## Point defects in crystals that contain tin and their calculated defect formation energy and density of states near the Fermi level

This table gives the defect formation energy and density of states near the Fermi level of 16 point defects in crystals that contain tin as calculated with PBEsol in VASP.

```
crystal      crystal structure                                                defect  defect formation energy (eV)  DOS within 0.4 eV of the Fermi level (states/eV per atom)
SiGe2Sn3                  P3m1  Ge vacancy (next to 1 Ge and 3 Sn), cell of 23 atoms                           1.3                                                       0.30
InAg6Sn                 P4/mmm                   In-on-Sn antisite, cell of 32 atoms                          -0.2                                                       0.31
Ni2CuAg3Sn2               Amm2                   Ni-on-Cu antisite, cell of 32 atoms                          -0.1                                                       0.48
CoCuSn2                  P-3m1                          Co vacancy, cell of 35 atoms                           0.4                                                       0.62
Ge6SnC                    P3m1            Ge vacancy (site 4 of 6), cell of 31 atoms                           2.1                                                       0.24
Li2CdGe2Sn                 R3m                   Ge-on-Sn antisite, cell of 24 atoms                           0.3                                                       0.20
GeSn                  wurtzite                   Ge-on-Sn antisite, cell of 36 atoms                           0.2                                                       0.09
SiGeSn                    P3m1           Si vacancy (next to 4 Sn), cell of 23 atoms                           1.4                                                       0.21
Si3Ge5Sn2                  R3m            Sn vacancy (site 1 of 2), cell of 29 atoms                           1.0                                                       0.22
Si3GeSnC3                 P3m1                   Sn-on-Ge antisite, cell of 32 atoms                           0.7                                                       0.15
In2Ag9Sn                  Cmmm                     Sn interstitial, cell of 25 atoms                           2.6                                                       0.28
Si7Sn                     P3m1            Si vacancy (site 7 of 7), cell of 31 atoms                           3.1                                                       0.19
Zr3Sn                    Pm-3n                          Zr vacancy, cell of 31 atoms                           1.8                                                       1.21
Si6GeSn2C7                P3m1             C vacancy (site 7 of 7), cell of 47 atoms                           3.7                                                       0.19
Hf2SnC                P6_3/mmc                   Hf-on-Sn antisite, cell of 32 atoms                           1.8                                                       0.44
Sn                     diamond                     Li interstitial, cell of 33 atoms                          -0.3                                                       0.14
```

The density of states near the Fermi level spans from 0.09 states/eV per atom for the Ge-on-Sn antisite in GeSn to 1.21 states/eV per atom for the Zr vacancy in Zr3Sn. The defect formation energy and the density of states near the Fermi level show no clear relation in this table. Splitting the table into the 8 crystals that contain germanium and the rest gives mean density of states near the Fermi level values of 0.20 states/eV per atom and 0.46 states/eV per atom. The defects are neutral, and their energies are for atoms exchanged with the pure elements.